## Calculated change in volume per atom and distance to the site's neighbours of point defects in crystals that contain selenium

We list below the change in volume per atom and distance to the site's neighbours of 15 point defects in crystals that contain selenium. None of these numbers is measured: all come from PBE+D3(BJ) calculations run in GPAW 26.7.0.

\begin{tabular}{lrrrr}
\hline
crystal & crystal structure & defect & change in volume (\%) & mean distance to neighbours (Å) \\
\hline
MoSeS & P-6m2 & 25\% N & -4.397 & 2.05 \\
Se & P3\_221 & 3.7\% Te & 1.464 & 2.62 \\
ZrHfSnSe6 & P3m1 & Bi-doped, cell of 36 atoms & 0.497 & 3.03 \\
MoTeSe & Pmma & Bi-doped, cell of 24 atoms & 4.428 & 2.93 \\
Ga2SeS & P-6m2 & Br-doped, cell of 32 atoms & 0.749 & 2.68 \\
GaSe & P6\_3/mmc & Zn-doped, cell of 32 atoms & -0.906 & 2.44 \\
SnSeS & P3m1 & As-doped, cell of 36 atoms & -0.711 & 2.70 \\
HfSeS & P3m1 & 8.33\% Cl & -0.698 & 2.68 \\
Nb4TeSe7 & P3m1 & Sc-doped, cell of 36 atoms & 1.095 & 2.68 \\
InSe & R3m & Zn-doped, cell of 28 atoms & -1.985 & 2.52 \\
Sn2TeSeS2 & P3m1 & 25\% Ga, +1\% biaxial strain in the (0001) plane & 2.080 & 2.92 \\
NbMoSe3S & P3m1 & 25\% Ta & 0.099 & 2.52 \\
Ge4SeS7 & P3m1 & 14.3\% P & -0.502 & 2.53 \\
GaInSeS & P-6m2 & Ge-doped, cell of 32 atoms & 0.485 & 2.54 \\
TaMoSeS3 & P3m1 & 8.33\% As & -0.138 & 2.53 \\
\hline
\end{tabular}

Crystals with a larger change in volume per atom mostly have a larger distance to the site's neighbours as well. Ge-doped GaInSeS and As-doped SnSeS go against the tendency. Although the change in volume per atom of Ge-doped GaInSeS is larger (0.485 % versus -0.711 %), its distance to the site's neighbours is smaller than that of As-doped SnSeS (2.54 Å versus 2.70 Å).

Compare also Se with 3.7% Te with Bi-doped ZrHfSnSe6: with 1.464 % against 0.497 %, the change in volume per atom of Se with 3.7% Te is larger, and still the distance to the site's neighbours of Se with 3.7% Te is smaller, at 2.62 Å against 3.03 Å for Bi-doped ZrHfSnSe6. Of all the crystals in the table, Bi-doped MoTeSe has the largest change in volume per atom, 4.428 %, and MoSeS with 25% N the smallest, -4.397 %. The mean change in volume per atom is 2.534 % for the 3 crystals that contain tellurium and -0.504 % for all the others.